# Crystals of space group R3m: density of states near the Fermi level, mean nearest-neighbour distance and formation energy

For 17 crystals of space group R3m, the density of states near the Fermi level, mean nearest-neighbour distance and formation energy below were computed with LDA using SIESTA.

```json
[
  {"crystal": "GePb4C3", "DOS within 0.2 eV of the Fermi level (states/eV per atom)": 0.195, "mean nearest-neighbour distance (Å)": 2.3459, "formation energy (eV/atom)": 1.322},
  {"crystal": "TaSnPbC", "DOS within 0.2 eV of the Fermi level (states/eV per atom)": 0.588, "mean nearest-neighbour distance (Å)": 2.2924, "formation energy (eV/atom)": 0.535},
  {"crystal": "Si3Ge2PbC2", "DOS within 0.2 eV of the Fermi level (states/eV per atom)": 0.207, "mean nearest-neighbour distance (Å)": 2.1475, "formation energy (eV/atom)": 0.210},
  {"crystal": "GePbSbAs", "DOS within 0.2 eV of the Fermi level (states/eV per atom)": 0.323, "mean nearest-neighbour distance (Å)": 2.6088, "formation energy (eV/atom)": 0.121},
  {"crystal": "Ni2PdPt", "DOS within 0.2 eV of the Fermi level (states/eV per atom)": 1.605, "mean nearest-neighbour distance (Å)": 2.4749, "formation energy (eV/atom)": 0.062},
  {"crystal": "Nb2Si3GeC4", "DOS within 0.2 eV of the Fermi level (states/eV per atom)": 0.510, "mean nearest-neighbour distance (Å)": 1.9742, "formation energy (eV/atom)": 0.060},
  {"crystal": "GaSbAsN", "DOS within 0.2 eV of the Fermi level (states/eV per atom)": 0.407, "mean nearest-neighbour distance (Å)": 2.3014, "formation energy (eV/atom)": 0.045},
  {"crystal": "MgSnSb2", "DOS within 0.2 eV of the Fermi level (states/eV per atom)": 0.153, "mean nearest-neighbour distance (Å)": 2.7683, "formation energy (eV/atom)": -0.046},
  {"crystal": "In5Sb4P", "DOS within 0.2 eV of the Fermi level (states/eV per atom)": 0.045, "mean nearest-neighbour distance (Å)": 2.7204, "formation energy (eV/atom)": -0.074},
  {"crystal": "NiPtTe2", "DOS within 0.2 eV of the Fermi level (states/eV per atom)": 0.538, "mean nearest-neighbour distance (Å)": 2.5324, "formation energy (eV/atom)": -0.108},
  {"crystal": "GaSb3Te5S", "DOS within 0.2 eV of the Fermi level (states/eV per atom)": 0.159, "mean nearest-neighbour distance (Å)": 2.9091, "formation energy (eV/atom)": -0.160},
  {"crystal": "B2AsN", "DOS within 0.2 eV of the Fermi level (states/eV per atom)": 0.041, "mean nearest-neighbour distance (Å)": 1.7069, "formation energy (eV/atom)": -0.172},
  {"crystal": "Ga2SbP", "DOS within 0.2 eV of the Fermi level (states/eV per atom)": 0.036, "mean nearest-neighbour distance (Å)": 2.4252, "formation energy (eV/atom)": -0.183},
  {"crystal": "TaNbSiC", "DOS within 0.2 eV of the Fermi level (states/eV per atom)": 0.654, "mean nearest-neighbour distance (Å)": 2.2938, "formation energy (eV/atom)": -0.487},
  {"crystal": "TiTaSiC", "DOS within 0.2 eV of the Fermi level (states/eV per atom)": 0.579, "mean nearest-neighbour distance (Å)": 2.2573, "formation energy (eV/atom)": -0.673},
  {"crystal": "HfNbCN", "DOS within 0.2 eV of the Fermi level (states/eV per atom)": 0.319, "mean nearest-neighbour distance (Å)": 2.2200, "formation energy (eV/atom)": -1.500},
  {"crystal": "Hf2Ti2VN5", "DOS within 0.2 eV of the Fermi level (states/eV per atom)": 0.427, "mean nearest-neighbour distance (Å)": 2.1282, "formation energy (eV/atom)": -2.227}
]
```

No clear link between mean nearest-neighbour distance and formation energy appears in these values.